## Calculated densities of crystals of space group P3m1 that contain carbon

We calculated the densities for 8 crystals of space group P3m1 that contain carbon and collected the results in the table below. The method was r2SCAN, and the program was the unnamed code. The mean atomic mass in the table was not a result of the calculations. It followed directly from the chemical formula.

| crystal | mean atomic mass (u) | density (g/cm³) |
|---|---|---|
| HfNbWC3 | 82 | 12.051 |
| Hf3Nb3C4 | 86 | 10.033 |
| TaGeC2 | 69 | 8.783 |
| GePbCO | 77 | 7.744 |
| Nb3VCN3 | 48 | 7.608 |
| NbV2BC2 | 38 | 6.351 |
| SnC7 | 25 | 5.341 |
| Si2GeSnC2 | 45 | 4.833 |

The density was highest for HfNbWC3 at 12.051 g/cm³ and lowest for Si2GeSnC2 at 4.833 g/cm³. When we sorted the crystals by mean atomic mass, the density mostly rose along with it: where the mean atomic mass was higher, the density was usually higher too. Not all crystals followed this. Compared with HfNbWC3, Hf3Nb3C4 had a higher mean atomic mass, 86 u against 82 u, and still a lower density, 10.033 g/cm³ against 12.051 g/cm³. Density is the mean atomic mass divided by the volume per atom. For Hf3Nb3C4, the volume per atom was 14.271 Å³, and for HfNbWC3 it was 11.282 Å³. That was enough to make Hf3Nb3C4 the less dense of the two, even though its atoms were heavier.